## Data set: volume per atom and band gap of crystals that contain arsenic

This data set lists the volume per atom and band gap of 11 crystals that contain arsenic, all calculated with r2SCAN in VASP.

| crystal | structure | volume per atom (Å³) | band gap (eV) |
|---|---|---|---|
| Ca4As2Se | P-6m2 | 37.015 | 0.4 |
| Ta2Nb4AsP5 | Imm2 | 16.152 | 0.0 |
| Ga2InAs3 | Pm | 24.561 | 0.4 |
| Ga3InAsP3 | Amm2 | 22.192 | 1.3 |
| AlIn7As8 | Pmm2 | 27.713 | 0.3 |
| AlGa2As3 | Imm2 | 22.798 | 1.5 |
| Al2Ga3As5 | I-4m2 | 22.800 | 1.5 |
| Ga4As3P | P3m1 | 22.127 | 1.1 |
| Al2Ga2SbAs3 | Pm | 24.290 | 1.0 |
| CsAsF6 | R-3 | 16.671 | 6.6 |
| Ga2SbAs | P-6m2 | 21.604 | 0.0 |

Of all entries, Ca4As2Se has the largest volume per atom, at 37.015 Å³, while Ta2Nb4AsP5 has the smallest volume per atom, at 16.152 Å³. The band gaps do not follow the volumes per atom in any clear way across this set.